### Computed Poisson's ratio and mean nearest-neighbour distance, crystals that contain sulfur

I ran PBEsol calculations in the unnamed plane-wave code for 10 crystals that contain sulfur and collected their Poisson's ratio and mean nearest-neighbour distance in the table below.

| crystal | Poisson's ratio | mean nearest-neighbour distance (Å) |
|---|---|---|
| MgCu3Se2S2 (P3m1) | 0.408 | 2.2814 |
| SrSnS2 (P2_1/c) | 0.275 | 2.7009 |
| Mg8Te3Se4S (R-3m) | 0.229 | 2.7696 |
| CuInS2 (I-42d) | 0.343 | 2.3325 |
| GeSnS2 (R-3m) | 0.242 | 2.7373 |
| InCuSeS (Pmm2) | 0.344 | 2.3666 |
| Cd5Se4S (R3m) | 0.365 | 2.5982 |
| MgCdSeS (Cm) | 0.366 | 2.5090 |
| Hg4Te3S (P-43m) | 0.383 | 2.6749 |
| TaAgS3 (R3c) | 0.409 | 2.3519 |

Sorting by mean nearest-neighbour distance roughly reverses the order by Poisson's ratio, since larger mean nearest-neighbour distances tend to come with lower Poisson's ratios. Hg4Te3S and CuInS2 go against this. Hg4Te3S has the larger mean nearest-neighbour distance of the two, 2.6749 Å compared with 2.3325 Å, but its Poisson's ratio, 0.383, is higher than the 0.343 of CuInS2.